### Degree of spin polarisation near the Fermi level, net spin moment per atom and formation energy of crystals that contain barium

This table holds calculated degree of spin polarisation near the Fermi level, net spin moment per atom and formation energy for 6 crystals that contain barium. The method was PBEsol, run in GPAW. Unlike the other values, the mean atomic mass is simply worked out from the formula.

```
crystal             degree of spin polarisation (%)  mean atomic mass (u)  net moment per atom (μB)  formation energy (eV/atom)
Ba2RuSnO6 (Fm-3m)                             88.89                  59.0                     0.217                     -2.0113
BaHfFe2O6 (R32)                               60.80                  52.4                     0.608                     -2.0388
BaMnAu2 (P4/mmm)                              42.47                 146.6                     1.050                     -0.1378
Ba2MnMoO6 (P4/mmm)                             7.86                  52.2                     0.307                     -2.4115
BaRu2PbO6 (I-42m)                              5.66                  64.3                     0.322                     -1.4109
BaMnS3 (P6_3/mmc)                              0.41                  57.7                     0.589                     -1.2443
```

Compare the formation energy with the mean atomic mass. In most cases the crystal whose formation energy is higher also has the higher mean atomic mass. Compare BaMnS3 and Ba2RuSnO6. BaMnS3 has the higher formation energy, -1.2443 eV/atom against -2.0113 eV/atom. But its mean atomic mass, 57.7 u, is lower than the 59.0 u of Ba2RuSnO6.